Distance to the site's neighbours, maximum gap near the Fermi level and change in volume per atom of selected point defects in crystals that contain oxygen

For 14 point defects in crystals that contain oxygen I calculated distance to the site's neighbours, maximum gap near the Fermi level and change in volume per atom with r2SCAN. The runs were done in VASP 6.6.1, and the results are in the table.

```
crystal	crystal structure	defect	mean distance to neighbours (Å)	max. gap near the Fermi level (eV)	change in volume (%)
YScO3	R3c	8.33% Cl	2.6924	4.639	7.03
Mg3ZnO4	Cm	12.5% F	2.2092	2.317	4.18
BeO	wurtzite	2.78% P	1.9730	5.004	3.18
ScBO3	R-3c	16.7% N	1.4411	1.976	2.46
SnSiO4	Cmmm	12.5% N	2.0639	1.896	1.83
Zn2Sn3O8	P6_3mc	Ga-doped, cell of 26 atoms	1.9471	1.554	1.46
Mg2SiSnO6	R3	Al-doped, cell of 40 atoms	1.9220	4.322	1.25
Li2TaNbO6	R3	Zn-doped, cell of 40 atoms	2.1547	3.638	1.03
CdO	wurtzite	Y-doped, −1% biaxial strain in the (0001) plane, cell of 36 atoms	2.1483	0.289	0.51
Mg2ZnO3	P-6m2	Cu-doped, cell of 48 atoms	2.0594	1.145	0.02
LiNbO3	R3c	12.5% Ru	2.1025	1.789	0.01
NaFeO2	P4_12_12	Mn-doped, cell of 32 atoms	1.8494	0.937	-0.58
BaSrHfTiO6	F-43m	Y-doped, cell of 40 atoms	2.7378	3.141	-1.21
SrBi2O6	P-31m	Ti-doped, cell of 27 atoms	1.9759	1.554	-2.31
```

There is no discernible trend of distance to the site's neighbours with maximum gap near the Fermi level among these entries. The distance to the site's neighbours of Y-doped BaSrHfTiO6 is the largest in the set (2.7378 Å), and that of ScBO3 with 16.7% N is the smallest (1.4411 Å).